### Comparison of point defects in crystals that contain sulfur by calculated maximum shift of a host atom, defect formation energy and maximum gap near the Fermi level

For 12 point defects in crystals that contain sulfur, the maximum shift of a host atom, defect formation energy and maximum gap near the Fermi level were calculated with rev-vdW-DF2 using VASP, and the results are given in the table.

```
crystal	crystal structure	defect	max. shift of a host atom (Å)	defect formation energy (eV)	max. gap near the Fermi level (eV)
ZnPbS2	P6_3mc	Pb vacancy, cell of 31 atoms	0.22	2.650	1.0
WMo3S8	Pmm2	W-on-Mo antisite (site 1 of 3), cell of 24 atoms	0.01	0.191	0.9
Zr2HfS6	P-3m1	Zr-on-Hf antisite, cell of 36 atoms	0.02	0.056	0.8
WMo3Se7S	P3m1	S-on-Se antisite (site 2 of 7), cell of 36 atoms	0.04	-0.508	0.6
NbReW2S8	Pmm2	O interstitial, cell of 25 atoms	0.11	0.822	0.6
WMoTeS3	P3m1	Mo-on-W antisite, cell of 24 atoms	0.01	-0.242	0.5
Ga4SeS3	P3m1	S vacancy (site 2 of 3), −0.8% biaxial strain in the (0001) plane, cell of 31 atoms	0.16	3.038	0.5
WMoTe2S2	P-6m2	H interstitial, cell of 25 atoms	0.04	0.203	0.4
Ga2NiS4	C2/m	S vacancy (4-fold site), cell of 27 atoms	1.35	1.594	0.3
WMoTe3S	P3m1	W-on-Te antisite (site 2 of 3), cell of 24 atoms	0.21	4.814	0.3
PdPtSe2S2	P-1	Se-on-Pt antisite (site 2 of 2), cell of 24 atoms	0.25	1.544	0.2
WMoSe2S2	P-6m2	S-on-W antisite, cell of 24 atoms	0.07	5.249	0.2
```

A broad positive relation between maximum shift of a host atom and defect formation energy is seen: the crystals with a larger maximum shift of a host atom mostly show a higher defect formation energy. The tendency does not hold for the Se-on-Pt antisite in PdPtSe2S2 and the S-on-W antisite in WMoSe2S2. With a maximum shift of a host atom of 0.25 Å, the Se-on-Pt antisite in PdPtSe2S2 exceeds the S-on-W antisite in WMoSe2S2 (0.07 Å), but its defect formation energy, 1.544 eV, is lower than that of the S-on-W antisite in WMoSe2S2, 5.249 eV. Averaged over the 7 crystals that contain tungsten, the maximum shift of a host atom is 0.07 Å. For the other crystals, the average is 0.40 Å. All defects considered are neutral. Their energies are given for atoms exchanged with the pure elements.